Lattice parameter a and Fermi velocity of crystals of space group R-3m

The table below covers 10 crystals of space group R-3m and gives the lattice parameter a and Fermi velocity of each. PW91 calculations in SIESTA 5.4.2 supply every value.

```
crystal  a (Å)  mean Fermi velocity (×10⁵ m/s)
TiRu     2.957                            5.10
NiPd     2.690                            2.81
TaRu     2.981                            4.34
ZrHfN2   3.231                            8.50
CuPt     2.739                            7.59
FePd     2.718                            3.68
NbMoN2   3.139                            5.24
NbAlC2   3.133                            6.74
In2TeN   3.832                            6.75
VAlC2    2.966                            5.12
```

In most cases, a crystal whose lattice parameter a is larger also has a higher Fermi velocity. Compare TaRu with CuPt: TaRu has a larger lattice parameter a (2.981 Å against 2.739 Å), and still its Fermi velocity is lower (4.34 ×10⁵ m/s against 7.59 ×10⁵ m/s).